Computed effective electron mass, density and band gap of crystals that contain calcium

Below are the effective electron mass, density and band gap of 11 crystals that contain calcium. Every value was computed with PBEsol using the unnamed code.

| crystal | structure | electron mass (mₑ) | density (g/cm³) | band gap (eV) |
|---|---|---|---|---|
| CaAl4As4Se | R3m | 0.123 | 3.6 | 1.1 |
| Ca3Mg3N4 | C2 | 0.165 | 2.8 | 0.7 |
| CaMgCdO3 | C2/m | 0.323 | 4.4 | 1.7 |
| Ca4GeN4 | P2_1/c | 0.345 | 3.5 | 1.5 |
| Ca2Ge3O8 | C2/m | 0.379 | 4.7 | 3.2 |
| SrCa3Ti2Pb2O12 | P-4 | 0.413 | 6.0 | 1.7 |
| Ba2CaTeO6 | Fm-3m | 0.467 | 6.1 | 3.4 |
| SrCaHf2O6 | P4/mmm | 0.478 | 7.0 | 3.7 |
| Ba2CaZr3O9 | Cmmm | 0.496 | 5.7 | 3.2 |
| Ca2ScTaO6 | Fm-3m | 0.531 | 5.2 | 3.2 |
| BaCaTi2O6 | P4/mmm | 0.548 | 5.1 | 1.8 |

The density ranges from 2.8 g/cm³ for Ca3Mg3N4 up to 7.0 g/cm³ for SrCaHf2O6. The band gap and the density go roughly together in this table, in that a larger band gap usually comes with a higher density. This does not hold for Ca2Ge3O8 and SrCa3Ti2Pb2O12. The band gap of Ca2Ge3O8 is larger (3.2 eV against 1.7 eV), but its density of 4.7 g/cm³ is lower than the 6.0 g/cm³ of SrCa3Ti2Pb2O12. Taking only the 8 crystals that contain oxygen, the mean density is 5.5 g/cm³. For the others it is 3.3 g/cm³.